### Ionisation energy, band gap and electron affinity in films with (001) faces that contain oxygen

For 12 films with (001) faces that contain oxygen I computed the ionisation energy, band gap and electron affinity using PBE as implemented in CP2K. The values are collected below. Before these calculations I relaxed the structures with PBEsol.

| crystal | crystal structure | film | ionisation energy (eV) | band gap (eV) | electron affinity (eV) |
|---|---|---|---|---|---|
| LaTaO4(001) | P2_1/c | 11.5 Å | 5.588 | 3.942 | 1.646 |
| SrHfO3(001) | Pnma | 11.5 Å | 5.727 | 3.813 | 1.914 |
| LaScO3(001) | Pnma | 11.3 Å | 5.493 | 3.715 | 1.779 |
| SiO2(001) | P4_32_12 | 5.3 Å | 7.925 | 3.261 | 4.665 |
| ZnWO4(001) | P2/c | 9.8 Å | 7.788 | 2.939 | 4.849 |
| ScInO3(001) | C2/m | 6.6 Å | 6.528 | 2.721 | 3.807 |
| HfTiO4(001) | P2/c | 10.1 Å | 5.969 | 2.250 | 3.719 |
| MgTi2O5(001) | Cmcm | 15.0 Å | 6.118 | 2.192 | 3.925 |
| ZnSnO3(001) | – | 12 Å, O at the surface | 7.947 | 1.584 | 6.363 |
| TiSiO4(001) | P2/c | 4.5 Å | 5.864 | 1.440 | 4.424 |
| SnO2(001) | Pa-3 | 5.1 Å | 7.516 | 1.082 | 6.434 |
| MnWO4(001) | P2/c | 7.5 Å | 5.273 | 0.920 | 4.353 |

Crystals with a larger electron affinity mostly have a higher ionisation energy as well, though not without exceptions. TiSiO4(001) does not fit this: its electron affinity is larger than that of ScInO3(001) (4.424 eV against 3.807 eV), yet its ionisation energy is lower (5.864 eV against 6.528 eV). A further exception appears when I compare MnWO4(001) with SrHfO3(001). MnWO4(001) has the larger electron affinity of the two, 4.353 eV against 1.914 eV, yet the ionisation energy of MnWO4(001) is lower, with 5.273 eV against 5.727 eV for SrHfO3(001). In this set the electron affinity is smallest for LaTaO4(001) (1.646 eV) and largest for SnO2(001) (6.434 eV).